### Worked example: maximum shift of a host atom and outward shift of the neighbours of point defects in crystals that contain carbon

The following table collects the maximum shift of a host atom and outward shift of the neighbours for 12 point defects in crystals that contain carbon. Every entry comes from a calculation with PET-OMat-S in UPET.

| crystal | crystal structure | defect | max. shift of a host atom (Å) | mean outward shift of neighbours (Å) |
|---|---|---|---|---|
| TaNbC2 | P2/m | C vacancy (site 3 of 4), cell of 23 atoms | 0.07 | 0.06 |
| Si3Ge5C4 | Pm | Si-on-C antisite (site 3 of 4), cell of 24 atoms | 0.35 | 0.24 |
| SiGe2C3 | Cm | Si-on-C antisite (site 3 of 3), cell of 36 atoms | 0.29 | 0.28 |
| TaC | P6_3mc | C vacancy (site 2 of 2), cell of 31 atoms | 0.19 | -0.17 |
| GeC3 | P-4m2 | Ge vacancy, cell of 31 atoms | 0.39 | -0.19 |
| SiC | R3m | C vacancy (site 4 of 5), cell of 39 atoms | 0.06 | 0.05 |
| SiC4 | R-3m | Si vacancy, cell of 69 atoms | 0.28 | -0.13 |
| Hf2InC | P6_3/mmc | C vacancy, cell of 31 atoms | 0.04 | 0.04 |
| Si4GeC3 | P-4m2 | C-on-Si antisite (next to 2 C), cell of 32 atoms | 0.34 | -0.22 |
| TaSiC2 | P6_3mc | Si vacancy, cell of 31 atoms | 0.28 | 0.24 |
| HfTi2CN2 | P-3m1 | Hf vacancy, cell of 23 atoms | 0.09 | 0.09 |
| NbAlWC | P6_3mc | Al-on-W antisite, cell of 32 atoms | 0.04 | -0.02 |

Of all the crystals listed, the Si-on-C antisite in SiGe2C3 has the largest outward shift of the neighbours, 0.28 Å, while the C-on-Si antisite in Si4GeC3 has the smallest, -0.22 Å. If we sort the crystals by maximum shift of a host atom, the outward shift of the neighbours values come out in no recognisable order.